Calculated density and mean nearest-neighbour distance of crystals of space group P2/m

For each of 8 crystals of space group P2/m, density and mean nearest-neighbour distance are given. These were obtained with SevenNet-0, run in SevenNet.

| crystal | density (g/cm³) | mean nearest-neighbour distance (Å) |
|---|---|---|
| Nb2Mo2CN3 | 8.3 | 2.16 |
| La4TeSeO4 | 6.2 | 2.55 |
| TiGe3O8 | 5.4 | 1.91 |
| Ta5Nb | 15.1 | 2.87 |
| HfGe3O8 | 6.9 | 1.93 |
| ZrGe3O8 | 5.7 | 1.93 |
| Al6NiCu4Ru | 5.8 | 2.48 |
| HgSnPb2S4 | 7.1 | 2.85 |

A higher density mostly goes with a larger mean nearest-neighbour distance here. Compare Nb2Mo2CN3 (density 8.3 g/cm³, mean nearest-neighbour distance 2.16 Å) with La4TeSeO4 (density 6.2 g/cm³, mean nearest-neighbour distance 2.55 Å). Nb2Mo2CN3 has the higher density, yet the smaller mean nearest-neighbour distance. The density of ZrGe3O8 (5.7 g/cm³) is close to that of Al6NiCu4Ru (5.8 g/cm³). Their mean nearest-neighbour distance, however, is 1.93 Å and 2.48 Å respectively.